Computed volume per atom and density in crystals that contain hydrogen

For 14 crystals that contain hydrogen, the volume per atom and density were calculated with PBE in VASP 6.6.1, and the results are collected in the table. Unlike the other columns, the mean atomic mass is not calculated but taken from the formula of each crystal.

```
crystal  structure  mean atomic mass (u)  volume per atom (Å³)  density (g/cm³)
BeH2          P6mm                     4                   5.2              1.2
Li3H2        Pm-3m                     5                  10.9              0.7
NaH4          Amm2                     5                   9.2              1.0
Be2H           P-1                     6                   7.0              1.5
MgH2          Cmme                     9                  20.6              0.7
MoH3         Pm-3n                    25                   5.9              7.0
Cu2H3       P4/mmm                    26                   8.6              5.0
Ti2H          Cmmm                    32                  13.3              4.0
CaGaSiH       P3m1                    35                  17.3              3.3
In2SiH2     P4/mmm                    52                  17.9              4.8
CoTeH     P6_3/mmc                    63                  13.0              8.0
In4H3        P-43m                    66                  19.1              5.8
Ba2H        I4/mmm                    92                  36.0              4.2
TlH       P6_3/mmc                   103                  21.3              8.0
```

Crystals with a larger volume per atom tend to have a higher mean atomic mass as well. MgH2 and CoTeH go against this tendency. The volume per atom of MgH2 is larger (20.6 Å³ against 13.0 Å³), while its mean atomic mass is lower: 9 u against 63 u. The volume per atom ranges from 5.2 Å³ for BeH2 to 36.0 Å³ for Ba2H.